This entry collects transverse speed of sound, Grüneisen parameter and linear thermal expansion coefficient at 300 K of 13 crystals of space group P4/mmm, each obtained with r2SCAN in VASP 6.6.1.

```
crystal,transverse speed of sound (km/s),Grüneisen parameter at 300 K,linear thermal expansion at 300 K (×10⁻⁶/K)
SrAuO2,2.383,2.027,17.29
TiGaN2,4.776,2.115,9.95
K2PdCl4,1.857,1.360,39.84
TiAl,4.503,1.343,8.61
SrCuO2,3.547,1.600,12.27
K2NiCl4,2.056,1.220,35.08
TaPt,2.549,2.345,7.34
TaRh,2.410,2.406,8.12
CaCdF4,2.877,1.796,16.05
CaPbF4,2.375,1.962,19.41
SrAgO2,2.904,1.758,15.18
MnFe,4.253,2.270,9.43
TiAlN2,6.458,1.904,7.43
```

Among these crystals, the largest linear thermal expansion coefficient at 300 K belongs to K2PdCl4 and the smallest linear thermal expansion coefficient at 300 K to TaPt. The linear thermal expansion coefficient at 300 K tends to run against the transverse speed of sound: a higher transverse speed of sound usually comes with a smaller linear thermal expansion coefficient at 300 K. Compare TiGaN2 with TaPt: the transverse speed of sound is 4.776 km/s against 2.549 km/s, while the linear thermal expansion coefficient at 300 K is 9.95 ×10⁻⁶/K against 7.34 ×10⁻⁶/K, so the linear thermal expansion coefficient at 300 K of TiGaN2 is larger despite its higher transverse speed of sound. Averaged over the 3 crystals that contain titanium, the linear thermal expansion coefficient at 300 K is 8.66 ×10⁻⁶/K, compared with 18.00 ×10⁻⁶/K for the rest. The series SrCuO2 12.27 ×10⁻⁶/K, SrAgO2 15.18 ×10⁻⁶/K, SrAuO2 17.29 ×10⁻⁶/K replaces one element by the next in its group, and the linear thermal expansion coefficient at 300 K increases each time.